Listed below are 15 crystals that contain sulfur together with their band gap and mean nearest-neighbour distance, as calculated with LDA using VASP. Calculations such as these cannot establish that every crystal here can be made, and some of the crystals exist only on paper.

<table>
<tr><th>crystal</th><th>structure</th><th>band gap (eV)</th><th>mean nearest-neighbour distance (Å)</th></tr>
<tr><td>MgS</td><td>P6_3mc</td><td>3.364</td><td>2.4233</td></tr>
<tr><td>Mg5ZnS6</td><td>R3</td><td>3.093</td><td>2.3706</td></tr>
<tr><td>ZnIn2S4</td><td>spinel</td><td>1.310</td><td>2.4082</td></tr>
<tr><td>SrAu2S4</td><td>I4_1/a</td><td>0.776</td><td>2.4274</td></tr>
<tr><td>MoSeS</td><td>P-3m1</td><td>0.703</td><td>2.4463</td></tr>
<tr><td>CaMgCo4S8</td><td>F-43m</td><td>0.615</td><td>2.2700</td></tr>
<tr><td>As4Te3S3</td><td>Immm</td><td>0.000</td><td>2.7007</td></tr>
<tr><td>Hg8Te4SeS3</td><td>P3m1</td><td>0.000</td><td>2.6075</td></tr>
<tr><td>Sc2GeTeS3</td><td>Imm2</td><td>0.000</td><td>2.4612</td></tr>
<tr><td>Hg5Te4S</td><td>R3m</td><td>0.000</td><td>2.7127</td></tr>
<tr><td>ReWS4</td><td>P-6m2</td><td>0.000</td><td>2.3892</td></tr>
<tr><td>Sn4Se3S</td><td>P4/mmm</td><td>0.000</td><td>2.8985</td></tr>
<tr><td>SeS3</td><td>Im-3m</td><td>0.000</td><td>2.6006</td></tr>
<tr><td>Pb2TeS</td><td>P4/mmm</td><td>0.000</td><td>3.0709</td></tr>
<tr><td>Ti2SeS</td><td>Pmm2</td><td>0.000</td><td>2.4652</td></tr>
</table>

For most pairs of crystals, the one with the larger band gap has the smaller mean nearest-neighbour distance. The trend does not hold for MgS and CaMgCo4S8. Although the band gap of MgS is larger, at 3.364 eV compared with 0.615 eV, its mean nearest-neighbour distance is larger: 2.4233 Å against 2.2700 Å.

MoSeS and ReWS4 form a further exception: the larger band gap belongs to MoSeS (0.703 eV compared with 0.000 eV), yet its mean nearest-neighbour distance is larger (2.4463 Å compared with 2.3892 Å). Of all entries, Pb2TeS shows the largest mean nearest-neighbour distance and CaMgCo4S8 the smallest, with values of 3.0709 Å and 2.2700 Å.